Using CP2K with PBE, the maximum gap near the Fermi level and maximum atomic spin moment were calculated for each of 14 point defects in crystals that contain sodium, and the table records the results. We took the crystal structures as previously relaxed with PBEsol.

| crystal | crystal structure | defect | max. gap near the Fermi level (eV) | max. spin moment of an atom (μB) |
|---|---|---|---|---|
| NaMnO2 | P-1 | Mn vacancy, cell of 23 atoms | 0.69 | 3.7 |
| NaCrO2 | C2/m | O interstitial, cell of 33 atoms | 1.86 | 2.9 |
| NaF | rock salt | Co-doped, cell of 32 atoms | 4.70 | 2.0 |
| Na3AuS2 | R-3c | 12.5% As | 1.79 | 0.8 |
| Na3VO4 | I-42m | Mo-doped, +2.4% biaxial strain in the (001) plane, cell of 32 atoms | 3.29 | 0.8 |
| NaS | P6_3/mmc | P-doped, +1% biaxial strain in the (0001) plane, cell of 32 atoms | 0.65 | 0.6 |
| NaInS2 | R-3m | As-doped, cell of 28 atoms | 1.32 | 0.5 |
| NaScO2 | R-3m | Pb-doped, +4.5% biaxial strain in the (0001) plane, cell of 28 atoms | 3.05 | 0.4 |
| Na5ReO6 | C2/m | Na vacancy (site 2 of 3), cell of 35 atoms | 2.12 | 0.3 |
| Na2PdC2 | P-3m1 | B-doped, −2% biaxial strain in the (0001) plane, cell of 30 atoms | 0.36 | 0.3 |
| NaLiCrO4 | Cmcm | Ta-doped, cell of 28 atoms | 2.37 | 0.3 |
| Na2Te | antifluorite | Na-on-Te antisite, cell of 24 atoms | 0.67 | 0.3 |
| NaTlO2 | R-3m | Cd-doped, cell of 28 atoms | 0.70 | 0.1 |
| NaH | rock salt | Na vacancy, cell of 31 atoms | 3.77 | 0.1 |

- In this set, the maximum gap near the Fermi level ranged from 0.36 eV for B-doped Na2PdC2 to 4.70 eV for Co-doped NaF.
- We found no clear connection between maximum gap near the Fermi level and maximum atomic spin moment among these crystals.
- With a maximum gap near the Fermi level of 0.69 eV, the Mn vacancy in NaMnO2 was close to Cd-doped NaTlO2 at 0.70 eV. Their maximum atomic spin moments, however, were clearly apart, at 3.7 μB and 0.1 μB.